The maximum zone-centre phonon frequency without LO shift, elastic constant C11 and longitudinal speed of sound of crystals of space group I-4

The table below holds the maximum zone-centre phonon frequency without LO shift, elastic constant C11 and longitudinal speed of sound of 11 crystals of space group I-4, obtained from PET-OMat-S calculations performed in UPET. The mean atomic mass is not a calculated result but follows from the chemical formula.

```
crystal     max. phonon at Γ, no LO shift (cm⁻¹)  mean atomic mass (u)  C11 (GPa)  longitudinal speed of sound (km/s)
Zn4HgTe5                                     169                 110.0         62                               3.352
AlInCu2Te4                                   286                  97.4         62                               3.641
Mg4HgTe5                                     253                  93.6         44                               3.249
Be4HgTe5                                     461                  87.5         84                               3.958
MgCdSn2P4                                    349                  62.3         81                               4.854
BeAg2SnS4                                    492                  59.0         82                               4.404
BeCdSi2P4                                    517                  37.7        131                               6.760
Si9Sn                                        492                  37.1        142                               7.289
Li2InBS4                                     604                  33.5         71                               5.045
Al4SeC2S                                     738                  30.4        168                               7.863
ZrSi4GeN8                                    911                  27.7        275                               8.603
```

A higher longitudinal speed of sound mostly goes with a higher elastic constant C11. Li2InBS4 departs from this trend: its longitudinal speed of sound of 5.045 km/s exceeds the 3.958 km/s of Be4HgTe5, yet its elastic constant C11 of 71 GPa is lower than the 84 GPa of Be4HgTe5. The 3 crystals that contain silicon have a mean elastic constant C11 of 183 GPa, the others one of 82 GPa.